### Table of density and volume per atom for crystals that contain molybdenum

We consider 13 crystals that contain molybdenum. Their density and volume per atom were computed in UPET 0.3.1 at the PET-OMat-S level and are listed below. Unlike the other columns, the mean atomic mass requires no calculation. The formula determines it.

```
crystal	density (g/cm³)	volume per atom (Å³)	mean atomic mass (u)
Li2TiMoO6 (Pmm2)	3.385	12.45	25.4
K3MoI6 (Fm-3m)	3.489	46.39	97.5
MgCuMo2O8 (P2)	5.054	11.16	34.0
AlMoB (Cmcm)	6.313	11.73	44.6
TiMo (R-3m)	7.329	16.29	71.9
Al2FeMo3 (P4mm)	7.509	14.66	66.3
PdMoGe2 (P2_1)	9.183	15.71	86.9
Nb3Co12Mo (P4/mmm)	9.398	11.95	67.6
NiRuMo (C2/m)	10.454	13.54	85.2
CuIrMo2 (P4mm)	12.736	14.59	111.9
Ta2WMo2 (I4mm)	14.659	16.71	147.5
Ta3WMo2 (Amm2)	14.973	16.98	153.1
W7Mo (P-4m2)	17.529	16.37	172.9
```

A trend is visible. Crystals with a larger volume per atom mostly show a higher mean atomic mass. Compare K3MoI6 and W7Mo. The volume per atom of K3MoI6 is larger, at 46.39 Å³ against 16.37 Å³. Yet its mean atomic mass is lower: 97.5 u against 172.9 u. TiMo is a further exception. Its volume per atom is larger than that of CuIrMo2, 16.29 Å³ against 14.59 Å³. Yet its mean atomic mass is lower, 71.9 u against 111.9 u. Take TiMo, with a volume per atom of 16.29 Å³, and W7Mo, with 16.37 Å³. The two are close. The mean atomic mass, at 71.9 u and 172.9 u, is not.